The following table gives the lattice parameter a and elastic constant C33 for 8 crystals of space group P-3m1 that contain nitrogen. The values are results of PBEsol calculations run in the unnamed code.

```
crystal    a (Å)  C33 (GPa)
VWN2      2.7830        867
ZrCrN2    3.0065        587
HfTi2C2N  3.0949        523
Hf2NbCN2  3.1867        480
Ga2InN3   3.0852        447
Zr2HfCN2  3.2410        446
Sc5GaN6   3.1416        436
Sc5InN6   3.1879        413
```

The lattice parameter a ranges from 2.7830 Å for VWN2 to 3.2410 Å for Zr2HfCN2. In general, the lattice parameter a is smaller where the elastic constant C33 is higher. A counterexample is provided by HfTi2C2N and Ga2InN3. The former has the higher elastic constant C33, 523 GPa as opposed to 447 GPa, but the larger lattice parameter a, 3.0949 Å as opposed to 3.0852 Å. The 3 crystals that contain carbon have a mean lattice parameter a of 3.1742 Å, compared with 3.0408 Å for the remaining ones.

Not all of these crystals need exist in practice. Calculations of this kind cannot show whether they can be made, and some exist only on paper.